## Table of minimum direct gap, ionisation energy and electron affinity for a set of films that contain sulfur

The table below lists the minimum direct gap, ionisation energy and electron affinity of 7 films that contain sulfur, all calculated with PBEsol+D3 in SIESTA. Before these calculations, all structures had been relaxed with PBE.

\begin{tabular}{lrrrrr}
\hline
crystal & crystal structure & film & minimum direct gap (eV) & ionisation energy (eV) & electron affinity (eV) \\
\hline
CsGaS2(001) & C2/c & 11.0 Å & 2.8 & 4.98 & 2.213 \\
Cd3Hg2SeS4(11-20) & R3m & 4.2 Å & 1.9 & 5.70 & 3.760 \\
ZnS(10-10) & P6\_3mc & 10.0 Å & 2.1 & 5.94 & 3.814 \\
MgZn4SeS4(11-20) & R3m & 5.9 Å & 2.9 & 6.04 & 3.132 \\
MgZn3Se2S2(11-20) & P3m1 & 4.0 Å & 3.3 & 6.13 & 2.866 \\
MgCd2SeS2(11-20) & P3m1 & 4.2 Å & 2.6 & 6.13 & 3.494 \\
CuBiSCl2(100) & Cmcm & 4.0 Å & 1.6 & 6.17 & 4.558 \\
\hline
\end{tabular}

As a rule, though not without exceptions, a crystal with a larger electron affinity in this table has a smaller minimum direct gap. Compare ZnS(10-10) with Cd3Hg2SeS4(11-20): the electron affinity is larger for ZnS(10-10) (3.814 eV against 3.760 eV), while the minimum direct gap is larger (2.1 eV against 1.9 eV). The 3 crystals that contain magnesium have a mean minimum direct gap of 2.9 eV, compared with 2.1 eV for the rest.